Listed below are the volume per atom and formation energy of 8 crystals that contain tin. The values were calculated with SevenNet at the SevenNet-l3i5+D3(BJ) level. Unlike the other quantities, the mean atomic mass is fixed by the chemical formula and requires no calculation.

```
crystal	structure	mean atomic mass (u)	volume per atom (Å³)	formation energy (eV/atom)
Cu2GeSnO6	R3	41.44	10.47	-1.14
Li6Si2SnF18	P3	20.68	10.49	-3.07
HfZn2SnO6	Cm	52.40	12.45	-2.13
Si2SnO6	C2	30.10	13.91	-2.33
Ca2TiSnO6	I4/m	34.27	12.00	-2.76
Mg2GeSnO6	R3	33.59	10.52	-2.17
Sn2SeS3	P3m1	68.76	23.85	-0.49
BaSnO2	P2_1/c	72.01	19.80	-2.09
```

Among the crystals listed, Sn2SeS3 exhibits the highest formation energy, at −0.49 eV/atom, while Li6Si2SnF18 exhibits the lowest, at −3.07 eV/atom. As a general tendency, crystals whose formation energy is higher also have a higher mean atomic mass. One counterexample is found in Cu2GeSnO6, whose formation energy is higher than that of HfZn2SnO6 (−1.14 eV/atom against −2.13 eV/atom) while its mean atomic mass is lower (41.44 u against 52.40 u).